**Single layers: mean nearest-neighbour distance and net spin moment per atom**

We calculated mean nearest-neighbour distance and net spin moment per atom for 11 single layers. All values come from PBEsol calculations carried out in GPAW 26.7.0.

| crystal | mean nearest-neighbour distance (Å) | net moment per atom (μB) |
|---|---|---|
| Ta2NbVTeSe7 | 2.55 | 0.15 |
| CrAgP2Se6 | 2.31 | 0.30 |
| V2TeSe3 | 2.50 | 0.33 |
| MnGeP2S6 | 2.16 | 0.50 |
| ZnCoBr4 | 2.55 | 0.50 |
| Sr2FeI2O2 | 2.55 | 0.51 |
| Mn4TeSe3 | 2.37 | 0.68 |
| MnBi2S4 | 2.65 | 0.71 |
| MnBi2Te4 | 2.95 | 0.71 |
| ZnCo3Br8 | 2.55 | 0.75 |
| Cr4S3Br4O | 2.28 | 1.00 |

The mean nearest-neighbour distance and the net spin moment per atom vary largely independently of one another across the table. Although the mean nearest-neighbour distance of CrAgP2Se6 (2.31 Å) is close to that of Cr4S3Br4O (2.28 Å), the two differ noticeably in net spin moment per atom, with 0.30 μB against 1.00 μB. Of all the entries, MnBi2Te4 reaches the largest mean nearest-neighbour distance and MnGeP2S6 the smallest, with 2.95 Å and 2.16 Å respectively.